The table lists the formation energy, volume per atom and maximum atomic spin moment of 11 crystals that contain rubidium, calculated with PBE+U in VASP 6.6.1.

| crystal | formation energy (eV/atom) | volume per atom (Å³) | max. spin moment of an atom (μB) |
|---|---|---|---|
| Rb4NiCuF8 (I4/mcm) | -2.635 | 17.50 | 1.85 |
| Rb4MgNi3F12 (Cmmm) | -2.859 | 14.07 | 1.85 |
| Cs4Rb2Cr2O7 (P2_1/c) | -1.879 | 23.43 | 1.95 |
| CsRbCoF4 (Pnma) | -2.711 | 21.81 | 2.73 |
| Rb2KCo2O4 (Fdd2) | -1.423 | 17.01 | 2.88 |
| RbZnCrF6 (Imma) | -2.954 | 16.02 | 2.91 |
| RbLi2CrO3 (Cmcm) | -1.858 | 13.31 | 3.04 |
| Rb2KFe2O4 (Cmcm) | -1.567 | 19.73 | 3.71 |
| Rb3Mg2FeF9 (P6_3/mmc) | -3.287 | 15.11 | 3.79 |
| RbMnPtF5 (Imma) | -2.407 | 17.20 | 4.66 |
| CsRb2Mn2F7 (I4/mmm) | -3.003 | 18.01 | 4.66 |

The formation energy ranges from -3.287 eV/atom for Rb3Mg2FeF9 to -1.423 eV/atom for Rb2KCo2O4. In this table, the volume per atom and the formation energy are not related in any clear way. A mean formation energy of -1.682 eV/atom is found for the 4 crystals that contain oxygen, compared with -2.837 eV/atom for the rest. A nearly equal volume per atom, 17.01 Å³ for Rb2KCo2O4 and 17.20 Å³ for RbMnPtF5, does not mean a similar formation energy. The values are -1.423 eV/atom and -2.407 eV/atom. Some of these crystals exist only on paper, and calculations of this kind do not reveal which of them can be made.